### Results for point defects in crystals that contain osmium, change in volume per atom, density of states near the Fermi level and distance to the site's neighbours

All 10 point defects in crystals that contain osmium in the table were run through the unnamed code with PBEsol to obtain their change in volume per atom, density of states near the Fermi level and distance to the site's neighbours.

```
crystal    crystal structure                                              defect  change in volume (%)  DOS within 0.4 eV of the Fermi level (states/eV per atom)  mean distance to neighbours (Å)
ThOs2Si2              I4/mmm                          Co-doped, cell of 25 atoms                 -0.97                                                        0.5                             2.34
CsOs2O6                Fd-3m                           H-doped, cell of 36 atoms                 -0.44                                                        0.5                             1.88
ThOs2B2                 Fddd                                              25% Ir                 -0.10                                                        0.4                             2.14
ZrOs2               P6_3/mmc                          Hf-doped, cell of 36 atoms                 -0.08                                                        0.9                             3.07
ScOs2               P6_3/mmc                          Hf-doped, cell of 36 atoms                  0.02                                                        0.9                             3.06
Li2NbOsO6                R-3                          Te-doped, cell of 40 atoms                  0.11                                                        0.3                             1.93
LuOs3B2               P6/mmm                          Pt-doped, cell of 36 atoms                  0.27                                                        0.5                             2.21
Os                       hcp  4.17% Ag, +1.5% biaxial strain in the (0001) plane                  0.29                                                        0.7                             2.76
OsMo3                  Pm-3n                          Au-doped, cell of 32 atoms                  0.46                                                        1.0                             2.81
LiOsO3                  R-3c                          Na-doped, cell of 40 atoms                  1.48                                                        0.5                             2.12
```

Hf-doped ZrOs2 has the largest distance to the site's neighbours of the set, 3.07 Å, while the smallest distance to the site's neighbours is that of H-doped CsOs2O6, 1.88 Å. Crystals with a higher density of states near the Fermi level tend to have a larger distance to the site's neighbours as well, though not in every case.

Not every pair follows the tendency. The density of states near the Fermi level of H-doped CsOs2O6 is higher than that of ThOs2B2 with 25% Ir (0.5 states/eV per atom versus 0.4 states/eV per atom), while its distance to the site's neighbours of 1.88 Å is smaller than the 2.14 Å of ThOs2B2 with 25% Ir. Averaged over the 3 crystals that contain oxygen, the distance to the site's neighbours is 1.98 Å. The remaining crystals average 2.63 Å.